Calculations with HSEsol in VASP provided the band gaps of 7 crystals of four elements, which are summarized in the table below. The geometries were taken from an earlier relaxation with PBE. Only the mean atomic mass is not a calculated quantity here. It is fixed by the formula.

| crystal | structure | band gap (eV) | mean atomic mass (u) |
|---|---|---|---|
| Sr3Ti2SnO9 | P-3m1 | 3.99 | 41.42 |
| AlInCu2O4 | P-3m1 | 1.92 | 41.61 |
| Hf2TiGeO8 | P1 | 4.66 | 50.46 |
| ScNbPb2O6 | Amm2 | 3.81 | 64.83 |
| Ba2TaRuO6 | P4/mmm | 0.00 | 65.27 |
| Ba2ZrPbO6 | P4/mmm | 1.33 | 66.91 |
| ZnCdTeSe | P3m1 | 1.38 | 96.09 |

Of all entries, Ba2TaRuO6 shows the smallest band gap, 0.00 eV, and Hf2TiGeO8 the largest, 4.66 eV. There is a general tendency for the band gap to be smaller in crystals whose mean atomic mass is higher. Not every pair follows the rule. For ZnCdTeSe the mean atomic mass is 96.09 u and for Ba2TaRuO6 it is 65.27 u, yet the band gap of ZnCdTeSe (1.38 eV) is larger than that of Ba2TaRuO6 (0.00 eV). A similar mean atomic mass does not imply a similar band gap here. For Sr3Ti2SnO9 the mean atomic mass is 41.42 u and the band gap 3.99 eV, for AlInCu2O4 the mean atomic mass is 41.61 u and the band gap 1.92 eV.